Here are formation energies for 17 crystals of three elements. The calculations used PBE and were carried out in VASP 6.6.1. Unlike the other columns, the mean atomic mass needs no calculation. It is fixed by the formula.

| crystal | structure | mean atomic mass (u) | formation energy (eV/atom) |
|---|---|---|---|
| Sc3BN4 | Cmc2_1 | 25.2 | -1.33 |
| Fe5Pd3Pt2 | R-3m | 98.9 | -0.01 |
| Nb3Mn2Al13 | Cmmm | 41.1 | -0.35 |
| Pd4SiGe | P-6m2 | 87.7 | -0.44 |
| ZrTa3C4 | P2_1/m | 85.3 | -0.74 |
| Ga2RhRu | P4/mmm | 85.9 | -0.50 |
| Si5GePb2 | Cmm2 | 78.4 | 0.29 |
| Ti3CN2 | P-3m1 | 30.6 | -1.48 |
| TiV3O8 | Cm | 27.4 | -2.54 |
| Li3SeS2 | P4/mmm | 27.3 | -0.71 |
| Sc9V4Fe | P6_3/mmc | 47.4 | 0.10 |
| PdPtGe2 | P2_1/c | 111.7 | -0.46 |
| Y8In3Co | P6_3mc | 92.9 | -0.38 |
| Fe9Pt2Ge | Cmmm | 80.4 | -0.08 |
| Hf4CN3 | C2/m | 96.0 | -1.62 |
| Pr2Ga8Co | P4/mmm | 81.7 | -0.46 |
| Ta5VC6 | P-3m1 | 85.6 | -0.60 |

In this table, formation energy and mean atomic mass show no clear relation. The formation energy ranges from -2.54 eV/atom for TiV3O8 to 0.29 eV/atom for Si5GePb2.